## Point defects in crystals that contain sulfur: distance to the site's neighbours and maximum gap near the Fermi level

The table lists distance to the site's neighbours and maximum gap near the Fermi level for 14 point defects in crystals that contain sulfur. All values were calculated with PBE+D3(BJ) in VASP.

\begin{tabular}{lrrrr}
\hline
crystal & crystal structure & defect & mean distance to neighbours (Å) & max. gap near the Fermi level (eV) \\
\hline
GaS & R-3m & Pb-doped, cell of 28 atoms & 2.72 & 0.51 \\
Mo2SeS3 & Pmm2 & Te-doped, cell of 24 atoms & 2.69 & 0.72 \\
SiS2 & Ibam & Sb-doped, cell of 36 atoms & 2.57 & 1.04 \\
GaInS2 & P-6m2 & 12.5\% Cd & 2.57 & 0.69 \\
GeSn4Se5S5 & P3m1 & 6.67\% Cl & 2.78 & 0.20 \\
Sb2S3 & R-3m & Cl-doped, −0.5\% biaxial strain in the (0001) plane, cell of 35 atoms & 3.00 & 0.30 \\
Zr2HfS6 & C2/m & 25\% Sb & 2.59 & 0.40 \\
SnSeS & P2\_1/m & I-doped, cell of 24 atoms & 3.05 & 0.55 \\
SnS2 & P6\_3mc & 25\% Cl & 2.83 & 0.77 \\
Sn3SeS5 & P3m1 & 5\% Cl & 2.76 & 0.56 \\
WMoS4 & R3m & Cl-doped, cell of 24 atoms & 2.52 & 0.51 \\
PtSnS4 & P2/m & Nb-doped, cell of 24 atoms & 2.50 & 0.36 \\
WSeS & P-6m2 & Nb-doped, cell of 24 atoms & 2.45 & 0.73 \\
NiPS3 & C2/m & Bi-doped, cell of 30 atoms & 2.70 & 0.22 \\
\hline
\end{tabular}

No crystal here exceeds Sb-doped SiS2 in maximum gap near the Fermi level, at 1.04 eV. None falls below GeSn4Se5S5 with 6.67% Cl, at 0.20 eV. Knowing the maximum gap near the Fermi level of a crystal here says little about its distance to the site's neighbours.